Calculations with r2SCAN in VASP 6.6.1 gave the band gap, mean nearest-neighbour distance and ionisation energy shown below for 13 films that contain lutetium.

| crystal | crystal structure | film | band gap (eV) | mean nearest-neighbour distance (Å) | ionisation energy (eV) |
|---|---|---|---|---|---|
| LuF3(11-20) | P-3m1 | 7.7 Å | 6.897 | 2.144 | 8.507 |
| LuPO4(110) | I4_1/amd | 4.8 Å | 4.930 | 1.655 | 7.808 |
| NaLuS2(11-20) | R-3m | 3.9 Å | 3.561 | 2.575 | 5.996 |
| KLuS2(11-20) | R-3m | 4.0 Å | 3.458 | 2.707 | 5.593 |
| LaLuO3(11-20) | P3m1 | 3.7 Å | 3.346 | 2.151 | 4.665 |
| LuVO4(001) | I4_1/a | 8.2 Å | 2.917 | 1.810 | 7.762 |
| LuAgSe2(001) | P2_12_12_1 | 6.7 Å | 2.706 | 2.557 | 6.486 |
| Lu2S3(0001) | R-3c | 12.0 Å | 2.686 | 2.615 | 7.508 |
| LuYO3(11-20) | P3m1 | 5.5 Å | 2.574 | 2.130 | 3.978 |
| CsLuS2(11-20) | R-3m | 6.0 Å | 2.187 | 2.830 | 4.003 |
| LuInO3(10-11) | R-3 | 9.2 Å | 2.178 | 2.103 | 5.265 |
| LuScAlN3(010) | Imm2 | 4.5 Å | 1.467 | 2.104 | 3.452 |
| LuZnCuAs2(11-20) | P3m1 | 8.1 Å | 0.788 | 2.498 | 4.220 |

As a rule, the ionisation energy is higher for the crystals whose band gap is larger. One exception is NaLuS2(11-20) against LuVO4(001): NaLuS2(11-20) has the larger band gap (3.561 eV against 2.917 eV), yet its ionisation energy is lower (5.996 eV against 7.762 eV). The band gap is largest for LuF3(11-20), at 6.897 eV, and smallest for LuZnCuAs2(11-20), at 0.788 eV.